Worked example: band gaps for crystals of two elements

This exercise uses calculated data for 11 crystals of two elements. The table gives band gaps, obtained with DD-RSH-CAM in VASP. The geometries used here come from an earlier relaxation with r2SCAN. One column is not a calculated result. The mean atomic mass follows from the formula of each crystal.

| crystal | band gap (eV) | mean atomic mass (u) |
|---|---|---|
| Si3N4 (P6_3/m) | 7.0 | 20.04 |
| SiC (zinc blende) | 2.5 | 20.05 |
| BP (zinc blende) | 2.0 | 20.89 |
| Sc2O3 (C2/m) | 7.1 | 27.58 |
| Ga2O3 (C2/m) | 5.9 | 37.49 |
| ZrO2 (Pbcn) | 7.0 | 41.07 |
| ZrO2 (P4_2/nmc) | 6.6 | 41.07 |
| AlAs (zinc blende) | 2.2 | 50.95 |
| SiSe2 (I-42d) | 3.7 | 62.01 |
| HfO2 (Pbcn) | 7.6 | 70.16 |
| MgTe (zinc blende) | 3.6 | 75.95 |

For HfO2 the band gap is 7.6 eV, the largest value in the table. For BP it is 2.0 eV, the smallest value. Now we compare the mean atomic mass with the band gap. In this table, no clear relation between them can be seen. Of the crystals in the table, 5 contain oxygen. Their average band gap is 6.8 eV. For the remaining crystals the average is 3.5 eV.